This table covers band gaps for 6 crystals that contain phosphorus. The numbers come from calculations. They were run in VASP with BEEF-vdW. A separate method was used for the structures. They were relaxed with HSE06 first. The mean atomic mass comes straight from the chemical formula. It is not part of the calculations.

```
crystal          band gap (eV)  mean atomic mass (u)
AlBPN (P3m1)             1.508                 20.69
KZnP (P6_3/mmc)          0.966                 45.15
LaZnPO (P4/nmm)          0.739                 62.82
Sc2In2P3F3 (C2)          0.633                 46.95
In4AsP3 (R3m)            0.284                 78.39
InHgPSe (R3m)            0.000                106.34
```

Among these crystals, AlBPN has the largest band gap. InHgPSe has the smallest one. The mean atomic mass tends to go against the band gap. Crystals whose band gap is larger mostly have a mean atomic mass that is lower. Not every pair fits. LaZnPO has the larger band gap, 0.739 eV compared with 0.633 eV for Sc2In2P3F3. Its mean atomic mass, 62.82 u, is higher than the 46.95 u of Sc2In2P3F3. The mean band gap is 0.306 eV for the 3 crystals that contain indium. It is 1.071 eV for the remaining ones.